### Table: minimum direct gap and volume per atom of crystals of three elements

Here are minimum direct gap and volume per atom for 18 crystals of three elements. None of these are measured. They were calculated with HSE06 in VASP 6.6.1.

| crystal | structure | minimum direct gap (eV) | volume per atom (Å³) |
|---|---|---|---|
| ZrIrAs | half-Heusler | 1.21 | 18.9 |
| ZrSeO | P4/nmm | 1.32 | 14.8 |
| ScGaN2 | P4/nmm | 1.50 | 10.5 |
| NaBeAs | P6_3/mmc | 2.12 | 18.7 |
| Mg3AsN | Pm-3m | 2.32 | 14.8 |
| MgZnSe2 | Pmc2_1 | 2.94 | 24.7 |
| MgCdS2 | P-4m2 | 3.17 | 24.0 |
| SrTiO3 | R-3c | 3.37 | 11.8 |
| LaAuO2 | Pnnm | 3.38 | 17.1 |
| CuPN2 | I-42d | 3.76 | 9.6 |
| V2Zn2O7 | C2/m | 4.18 | 12.6 |
| Ca6GeO8 | Fm-3m | 4.37 | 13.9 |
| SrZnO2 | R-3m | 4.42 | 19.0 |
| ZnBeS2 | Pmc2_1 | 4.48 | 16.9 |
| NaTaO3 | cubic perovskite | 4.48 | 12.2 |
| Si2Bi2O7 | Fd-3m | 4.61 | 10.9 |
| HfCdO3 | R-3 | 4.75 | 13.1 |
| BaSnO3 | R-3 | 4.90 | 16.1 |

The volume per atom ranges from 9.6 Å³ for CuPN2 to 24.7 Å³ for MgZnSe2. Sorting by volume per atom gives no clear order in minimum direct gap. The two look unrelated in this set.

The volume per atom of NaBeAs is 18.7 Å³. For SrZnO2, it is 19.0 Å³, nearly the same. But the minimum direct gap values are 2.12 eV and 4.42 eV. Split the table in two. The 3 crystals that contain magnesium have a mean volume per atom of 21.2 Å³. The rest have a mean of 14.4 Å³.